**Screening of crystals of space group R3m by band gaps**

For this screening we calculated the band gaps of 10 crystals of space group R3m using r2SCAN0 as implemented in VASP 6.6.1, and the results are collected in the table. All calculations start from structures relaxed earlier with PBEsol. The column with the mean atomic mass needs no calculation, since it follows from the chemical formula.

| crystal | mean atomic mass (u) | band gap (eV) |
|---|---|---|
| VTl3SeS3 | 104.90 | 3.1 |
| CdHg4Se5 | 130.96 | 0.9 |
| AgNO3 | 33.97 | 4.4 |
| MgHgTeSe | 107.87 | 1.9 |
| ZrTiPb2O6 | 64.95 | 5.2 |
| BaCaTi2O6 | 36.91 | 4.8 |
| SnPb4Te4Se | 153.69 | 1.4 |
| MgPbTeSe | 109.52 | 1.7 |
| Ga2AsP | 61.34 | 2.8 |
| VTl3Se3S | 116.63 | 3.0 |

Sorting the table by mean atomic mass shows that the band gap mostly goes the other way, so a higher mean atomic mass tends to go with a smaller band gap. Not every crystal fits, though. VTl3SeS3 has a mean atomic mass of 104.90 u against 61.34 u for Ga2AsP, but its band gap, at 3.1 eV, is larger than the 2.8 eV of Ga2AsP.

The band gap spans from 0.9 eV for CdHg4Se5 up to 5.2 eV for ZrTiPb2O6. For the 3 entries that contain oxygen, the mean band gap comes to 4.8 eV, while the remaining crystals average 2.1 eV.